Results for crystals of space group I-4m2: Fermi velocities

This entry gives the calculated Fermi velocities for 9 crystals of space group I-4m2, obtained with r2SCAN in VASP 6.6.1. The formula of each crystal fixes its mean atomic mass, so this column is not a calculated result.

| crystal | mean Fermi velocity (×10⁵ m/s) | mean atomic mass (u) |
|---|---|---|
| GaSi | 11.7 | 48.9 |
| PdSi | 7.2 | 67.3 |
| AlSb | 12.1 | 74.4 |
| GeSn | 13.0 | 95.7 |
| GaSb | 12.8 | 95.7 |
| ZnGaCuIr | 7.7 | 97.7 |
| InSb | 12.6 | 118.3 |
| TlAuSe2 | 4.0 | 139.8 |
| TlAgTe2 | 8.5 | 141.9 |

In these crystals, the Fermi velocity does not follow the mean atomic mass in any clear way. The mean Fermi velocity is 12.5 ×10⁵ m/s for the 3 crystals that contain antimony and 8.7 ×10⁵ m/s for all other entries.